### Calculated Young's modulus, mean nearest-neighbour distance and bulk modulus of crystals of space group Cm

In UPET 0.3.1, with PET-MAD-S 1.6, the Young's modulus, mean nearest-neighbour distance and bulk modulus were calculated for 9 crystals of space group Cm, and the table reports the results. Mean atomic masses in the table follow directly from the formulas and are not results of the calculations.

```
crystal	mean atomic mass (u)	Young's modulus (GPa)	mean nearest-neighbour distance (Å)	bulk modulus (GPa)
La3AgAu3Sn4	144.6	80.9	2.91	67.8
Ir3TeSe5	122.1	121.3	2.50	92.5
Mg3ZnCd2Hg2Se8	87.3	45.3	2.56	48.6
Ta2Nb4AsP5	80.3	245.9	2.54	167.1
Sr3CdSiGe4	77.1	65.0	2.78	46.6
Zr4HfTaNbN7	65.4	271.4	2.24	223.7
HfTi2VSi8	45.8	238.5	2.48	134.6
Al2GaSbN2	45.6	174.3	2.05	125.2
Si6GeSn	45.0	116.9	2.39	77.6
```

The Young's modulus ranges from 45.3 GPa for Mg3ZnCd2Hg2Se8 to 271.4 GPa for Zr4HfTaNbN7. Taken over the whole table, a higher Young's modulus is mostly found together with a higher bulk modulus. An exception is Mg3ZnCd2Hg2Se8 against Sr3CdSiGe4: Mg3ZnCd2Hg2Se8 has the higher bulk modulus of the two (48.6 GPa against 46.6 GPa), yet its Young's modulus of 45.3 GPa is lower than that of Sr3CdSiGe4 (65.0 GPa).